Listed below are the volume per atom and formation energy of 16 crystals of space group Cmmm that contain iron, as calculated in UPET 0.3.1 with PET-OMat-S. The column for the mean atomic mass is derived from the formula of each crystal rather than from the calculations.

| crystal | mean atomic mass (u) | volume per atom (Å³) | formation energy (eV/atom) |
|---|---|---|---|
| TaFe | 118.4 | 14.5 | 0.0505 |
| FeCoPt2 | 126.2 | 13.8 | -0.1758 |
| FeMo | 75.9 | 13.7 | 0.1252 |
| MnFe2Ni2Pt3 | 108.7 | 13.4 | -0.1934 |
| Fe7Pt | 73.2 | 12.3 | 0.0201 |
| MnFeNiPt | 91.1 | 12.1 | -0.1354 |
| TiFe3Co2 | 55.5 | 12.0 | -0.1187 |
| VFe | 53.4 | 12.0 | -0.0951 |
| Fe4Co5Pt | 71.3 | 12.0 | 0.0379 |
| Fe3Cu | 57.8 | 11.7 | 0.1373 |
| Al3Fe4Ni | 45.4 | 11.6 | -0.2035 |
| AlFeCo2 | 50.2 | 11.6 | -0.3372 |
| Fe6Co5Ni | 57.4 | 11.5 | -0.0328 |
| FeCo3 | 58.2 | 11.1 | 0.0186 |
| FeNi3 | 58.0 | 11.0 | -0.0408 |
| AlInFe4B4 | 40.8 | 9.8 | -0.2079 |

The volume per atom ranges from 9.8 Å³ for AlInFe4B4 to 14.5 Å³ for TaFe. In most cases, a larger volume per atom is accompanied by a higher mean atomic mass. The tendency does not hold for VFe and FeCo3. The volume per atom is 12.0 Å³ for VFe and 11.1 Å³ for FeCo3, but the mean atomic mass of VFe, 53.4 u, is lower than the 58.2 u of FeCo3.